Calculations with PBE in Quantum ESPRESSO 7.5 provided the bulk modulus, elastic constant C13 and Poisson's ratio of the 8 crystals that contain silicon listed here.

| crystal | structure | bulk modulus (GPa) | C13 (GPa) | Poisson's ratio |
|---|---|---|---|---|
| SiO2 | rutile | 267.8 | 177.91 | 0.2019 |
| HfSi2SnO8 | I-4m2 | 196.1 | 137.49 | 0.2953 |
| ZrSiC2 | P6_3mc | 156.7 | 114.71 | 0.3626 |
| MgSiO3 | R3c | 212.1 | 97.68 | 0.2360 |
| ZrSiC2 | P3m1 | 158.7 | 96.99 | 0.4019 |
| Si7Pb | I-42m | 74.5 | 49.38 | 0.2231 |
| SiGe | P-6m2 | 74.1 | 23.70 | 0.2025 |
| SiGeSn2 | R3m | 49.7 | 22.08 | 0.2342 |

Among these crystals, the elastic constant C13 is highest for SiO2, at 177.91 GPa, and lowest for SiGeSn2, at 22.08 GPa. In general, the bulk modulus is higher where the elastic constant C13 is higher. HfSi2SnO8 does not follow this tendency: its elastic constant C13 is higher than that of MgSiO3 (137.49 GPa compared with 97.68 GPa), yet its bulk modulus is lower (196.1 GPa compared with 212.1 GPa). Of the crystals in the table, 3 contain oxygen. Their mean elastic constant C13 is 137.69 GPa, while the others average 61.37 GPa.